Crystals of space group R3 and their volume per atom and elastic constant C12

This section reports the volume per atom and elastic constant C12 of 11 crystals of space group R3. The values were computed at the MACE-MPA-0 level using MACE.

| crystal | volume per atom (Å³) | C12 (GPa) |
|---|---|---|
| Ir8Si7Ge | 13.373 | 205.66 |
| Ti3VO6 | 10.693 | 167.51 |
| Ti2MnCdO6 | 11.764 | 144.98 |
| LaAl2GaO6 | 10.702 | 141.64 |
| MgZr2ZnO6 | 12.084 | 113.72 |
| Mg2HfGeO6 | 10.881 | 111.49 |
| La2MgHfO6 | 13.411 | 111.01 |
| Al3GaS6 | 17.904 | 74.99 |
| Mn3MoGe4 | 14.197 | 67.93 |
| Fe3MoGe4 | 13.561 | 65.19 |
| NaHgAs3O6 | 18.977 | 20.48 |

The volume per atom ranges from 10.693 Å³ for Ti3VO6 to 18.977 Å³ for NaHgAs3O6. In general, the elastic constant C12 falls as the volume per atom rises, though not in every case. The tendency does not hold for Ir8Si7Ge and LaAl2GaO6: Ir8Si7Ge has the larger volume per atom, 13.373 Å³ against 10.702 Å³, but a higher elastic constant C12, 205.66 GPa against 141.64 GPa.